### Substitution energy, distance to the site's neighbours and change in volume per atom computed for point defects in crystals that contain tin

Below are calculated values of the substitution energy, distance to the site's neighbours and change in volume per atom for 6 point defects in crystals that contain tin, obtained with r2SCAN+D3(BJ) in VASP.

```
crystal    crystal structure                      defect  substitution energy (eV)  mean distance to neighbours (Å)  change in volume (%)
SnC7                   P-43m  Sb-doped, cell of 32 atoms                      1.25                           1.9367                 0.277
TiSnSe4                 P2/m   P-doped, cell of 24 atoms                      1.54                           2.5125                −1.192
SnO                   P4/nmm  Bi-doped, cell of 32 atoms                      1.50                           2.2531                −1.663
TiSnTe2S2               P3m1  Ga-doped, cell of 24 atoms                     −0.50                           2.4062                −2.188
SnSe2              CdI2 type   P-doped, cell of 27 atoms                      2.05                           2.5991                −2.680
MgSnO2                    Pm  Al-doped, cell of 24 atoms                      0.80                           1.8579               −12.235
```

- The substitution energy tends to follow the distance to the site's neighbours, being higher for most crystals whose distance to the site's neighbours is larger.
- Ga-doped TiSnTe2S2 and Sb-doped SnC7 run against this tendency. Although the distance to the site's neighbours of Ga-doped TiSnTe2S2 is larger, 2.4062 Å as against 1.9367 Å, its substitution energy (−0.50 eV) is lower than that of Sb-doped SnC7 (1.25 eV).
- Of all the crystals listed, P-doped SnSe2 has the highest substitution energy (2.05 eV) and Ga-doped TiSnTe2S2 the lowest (−0.50 eV).

The defect energies refer to neutral defects, with atoms exchanged with the pure elements.